# Data set on point defects in crystals that contain tellurium: maximum shift of a host atom and outward shift of the neighbours

For 10 point defects in crystals that contain tellurium, the maximum shift of a host atom and outward shift of the neighbours were computed with PBEsol using VASP, and the results are collected in the following table.

| crystal | crystal structure | defect | max. shift of a host atom (Å) | mean outward shift of neighbours (Å) |
|---|---|---|---|---|
| Cd2HgTe3 | I-4m2 | Te vacancy (next to 2 Cd and 2 Hg), cell of 29 atoms | 0.94 | -0.130 |
| Zn2TeSe | P3m1 | Zn-on-Te antisite, cell of 36 atoms | 0.72 | -0.143 |
| TaTeF2 | P4/mmm | Ta vacancy, cell of 31 atoms | 0.55 | 0.132 |
| MgZn2Cd3Te6 | P3m1 | Zn vacancy (site 2 of 2), cell of 35 atoms | 0.44 | -0.076 |
| Sb4Te3Se2S | – | Sb vacancy (next to 2 S, 3 Se and 1 Te), sheet, cell of 19 atoms | 0.38 | 0.119 |
| InAgTeS | R3m | In vacancy, cell of 27 atoms | 0.32 | 0.050 |
| AlAgTeSe | I2_12_12_1 | Ag vacancy, cell of 31 atoms | 0.29 | -0.213 |
| Sn4Te3SeS4 | R3m | Sn-on-Te antisite, cell of 24 atoms | 0.21 | 0.005 |
| WTeSe | – | Se-on-Te antisite, sheet, cell of 36 atoms | 0.07 | -0.018 |
| SbTe2 | CdI2 type | Sb vacancy, cell of 26 atoms | 0.05 | -0.034 |

No clear relation between outward shift of the neighbours and maximum shift of a host atom is apparent in this table. The maximum shifts of a host atom range from 0.05 Å for the Sb vacancy in SbTe2 to 0.94 Å for the Te vacancy in Cd2HgTe3.